For 6 crystals that contain antimony, the density and volume per atom below were calculated with PBE+SOC in the unnamed code. The mean atomic mass follows directly from the formula and is not a calculated value.

```
crystal    structure  density (g/cm³)  mean atomic mass (u)  volume per atom (Å³)
MoSb       rock salt             8.60                108.86                 21.03
SnSb       rock salt             6.72                120.23                 29.69
MoSb     zinc blende             6.28                108.86                 28.79
LaSb       rock salt             6.17                130.34                 35.10
InSb     zinc blende             5.38                118.29                 36.51
GaSb     zinc blende             5.30                 95.74                 29.99
```

Crystals with a larger volume per atom mostly have a lower density. An exception: SnSb has a larger volume per atom than MoSb (zinc blende) (29.69 Å³ against 28.79 Å³), and still its density of 6.72 g/cm³ is higher than that of MoSb (zinc blende), 6.28 g/cm³. Compare the mean atomic masses: 120.23 u for SnSb, 108.86 u for MoSb (zinc blende). The heavier atoms of SnSb explain why it is denser despite its larger volume per atom, because density is mean atomic mass over volume per atom. The volume per atom of SnSb, 29.69 Å³, is close to that of GaSb, 29.99 Å³. The density is not: 6.72 g/cm³ for SnSb, 5.30 g/cm³ for GaSb.